### Values of formation energy and density in crystals that contain zinc

For 18 crystals that contain zinc, the table reports the formation energy and density as calculated with SevenNet-0 in SevenNet. Unlike the other columns, the mean atomic mass follows directly from the formula, not from the calculations.

```
crystal,structure,formation energy (eV/atom),density (g/cm³),mean atomic mass (u)
Zn2Hg2Te3Se,Pm,-0.3504,6.5,124
Zr6ZnPt,Pm-3,-0.2822,8.2,101
ZnSb,Pbca,-0.0224,6.2,94
Zr6ZnPd,Pm-3,-0.1903,7.2,90
Zn3Te2Se,Imm2,-0.5554,5.3,88
Gd2Zn17,R-3m,-0.2539,7.7,75
ZnHgO2,P-4m2,-0.8152,8.1,74
Mg3ZnSe4,Cmmm,-1.0097,4.6,57
ZnCdO2,I4_1/amd,-1.1575,7.2,52
Sr2ZnCu2S2O2,I4/mmm,-1.4591,5.3,52
SrZnSn2O6,P4/mmm,-1.5490,6.0,49
CsZnH3,cubic perovskite,0.0133,4.8,40
ZnGeO3,Cm,-1.4544,5.4,37
ZnCu2SiO4,P-3m1,-1.0643,5.4,36
Mg2ZnS3,P-3m1,-1.1077,3.3,35
ZnSiO3,Imm2,-2.0704,5.2,28
CaZnSi2O6,C2/c,-2.6549,3.7,26
MgZnAl4O8,F-43m,-2.8386,4.0,23
```

- Zr6ZnPt shows the highest density in the table, at 8.2 g/cm³, while Mg2ZnS3 shows the lowest density, at 3.3 g/cm³.
- Crystals with a higher density tend to have a higher mean atomic mass as well, though not in every case.
- ZnCu2SiO4 runs against this trend. Its density is higher than that of Mg3ZnSe4 (5.4 g/cm³ against 4.6 g/cm³), yet its mean atomic mass is lower (36 u against 57 u).
- Although the atoms of Mg3ZnSe4 are heavier, Mg3ZnSe4 is the less dense of the two, because its atoms take up more room: 20.6 Å³ per atom against 10.9 Å³ for ZnCu2SiO4.
- Compare Zn3Te2Se and ZnGeO3. Their densities almost agree, 5.3 g/cm³ against 5.4 g/cm³, but their mean atomic masses differ clearly, 88 u against 37 u.
- A mean density of 4.0 g/cm³ holds for the 3 crystals that contain magnesium, against 6.1 g/cm³ for the rest.